**Crystals of space group P4/mmm that contain oxygen: refractive index at 589 nm and onset of strong absorption**

This table summarizes refractive index at 589 nm and onset of strong absorption of 6 crystals of space group P4/mmm that contain oxygen, as computed at the r2SCAN (shifted to the G0W0@r2SCAN gap) level with VASP 6.6.1.

| crystal | refractive index at 589 nm | onset of absorption above 10 per μm (eV) |
|---|---|---|
| Sr2ZrTiO6 | 2.10 | 4.86 |
| ZrTiPb2O6 | 2.54 | 4.22 |
| Ca2ZrTiO6 | 2.08 | 5.03 |
| SrCaZr2O6 | 1.97 | 6.17 |
| Ba2ZrTiO6 | 2.20 | 4.54 |
| Ba2HfTiO6 | 2.18 | 4.58 |

We find the lowest refractive index at 589 nm for SrCaZr2O6, 1.97, and the highest for ZrTiPb2O6, 2.54. Without exception, the crystal ranked first in onset of strong absorption is ranked last in refractive index at 589 nm, and so on down the list. Down the group in the series Ca2ZrTiO6 2.08, Sr2ZrTiO6 2.10, Ba2ZrTiO6 2.20, refractive index at 589 nm rises at each step.